Computed elastic constant C11 and minimum optical phonon frequency of selected crystals that contain magnesium

Listed below are the elastic constant C11 and minimum optical phonon frequency of 9 crystals that contain magnesium. All values were obtained from PET-OMat-S calculations in UPET.

\begin{tabular}{lrrr}
\hline
crystal & structure & C11 (GPa) & min. optical phonon at Γ (cm⁻¹) \\
\hline
K4MgAsP & R3m & 26 & 49 \\
CaMg2Bi2 & P-3m1 & 65 & 52 \\
MgPtAs2 & R3m & 68 & 26 \\
Mg2PtPb & P6\_3/mmc & 90 & 28 \\
Ca2MgCdO4 & P3m1 & 120 & 64 \\
MgCuO2 & P3m1 & 127 & 98 \\
Mg3CdO4 & P-4m2 & 178 & 88 \\
MgCo6Si3Ge3 & P-6m2 & 268 & -104 \\
MgCo6Si6 & P6/mmm & 305 & -107 \\
\hline
\end{tabular}

Among the listed crystals, the elastic constant C11 is highest for MgCo6Si6 (305 GPa) and lowest for K4MgAsP (26 GPa). The data give no indication of a systematic dependence of the minimum optical phonon frequency on the elastic constant C11.

The negative entries in the phonon frequency table correspond to imaginary frequencies. Each such entry indicates that the structure is not stable in this form.